The table below lists the longitudinal speed of sound and transverse speed of sound of 13 crystals that contain antimony, all calculated with MACE-MPA-0 in MACE 0.3.16.

```json
[
  {"crystal": "Na2NbSbO6", "structure": "P4/mmm", "longitudinal speed of sound (km/s)": 8.0, "transverse speed of sound (km/s)": 4.6},
  {"crystal": "Sc2NbSbO8", "structure": "Cm", "longitudinal speed of sound (km/s)": 7.2, "transverse speed of sound (km/s)": 3.5},
  {"crystal": "Cr2BiSbO6", "structure": "R3", "longitudinal speed of sound (km/s)": 5.1, "transverse speed of sound (km/s)": 2.0},
  {"crystal": "Al2B2Sb3P", "structure": "Fmm2", "longitudinal speed of sound (km/s)": 4.9, "transverse speed of sound (km/s)": 2.4},
  {"crystal": "Hf4CoIr3Sb4", "structure": "P-43m", "longitudinal speed of sound (km/s)": 4.5, "transverse speed of sound (km/s)": 2.4},
  {"crystal": "AlGa3SbAs3", "structure": "Cm", "longitudinal speed of sound (km/s)": 4.5, "transverse speed of sound (km/s)": 2.4},
  {"crystal": "Al8Bi3Sb3P2", "structure": "P3m1", "longitudinal speed of sound (km/s)": 4.2, "transverse speed of sound (km/s)": 2.1},
  {"crystal": "Ga3InSbAs3", "structure": "Cm", "longitudinal speed of sound (km/s)": 4.1, "transverse speed of sound (km/s)": 2.2},
  {"crystal": "Al2GaInSb4", "structure": "Cm", "longitudinal speed of sound (km/s)": 4.0, "transverse speed of sound (km/s)": 2.2},
  {"crystal": "AlIn5SbAs5", "structure": "Pm", "longitudinal speed of sound (km/s)": 3.9, "transverse speed of sound (km/s)": 2.0},
  {"crystal": "Ga2In2Sb3P", "structure": "Amm2", "longitudinal speed of sound (km/s)": 3.8, "transverse speed of sound (km/s)": 2.0},
  {"crystal": "SrTaZn4Sb4", "structure": "P2/m", "longitudinal speed of sound (km/s)": 3.4, "transverse speed of sound (km/s)": 1.6},
  {"crystal": "Ge2BiSb3Te8", "structure": "Pm", "longitudinal speed of sound (km/s)": 2.8, "transverse speed of sound (km/s)": 1.2}
]
```

Of all the crystals here, Na2NbSbO6 has the highest transverse speed of sound (4.6 km/s) and Ge2BiSb3Te8 the lowest (1.2 km/s). Crystals with a higher longitudinal speed of sound tend to have a higher transverse speed of sound as well, though not in every case.

Not every crystal fits. Cr2BiSbO6 has a longitudinal speed of sound of 5.1 km/s and Ga3InSbAs3 one of 4.1 km/s, so the longitudinal speed of sound of Cr2BiSbO6 is higher. Yet the transverse speed of sound of Cr2BiSbO6 is lower: 2.0 km/s against 2.2 km/s. Split the table in two. The 3 crystals that contain oxygen average 3.4 km/s in transverse speed of sound, the others 2.0 km/s.

Keep in mind that some of these crystals exist only on paper, and calculations like these cannot show whether all of them can be made.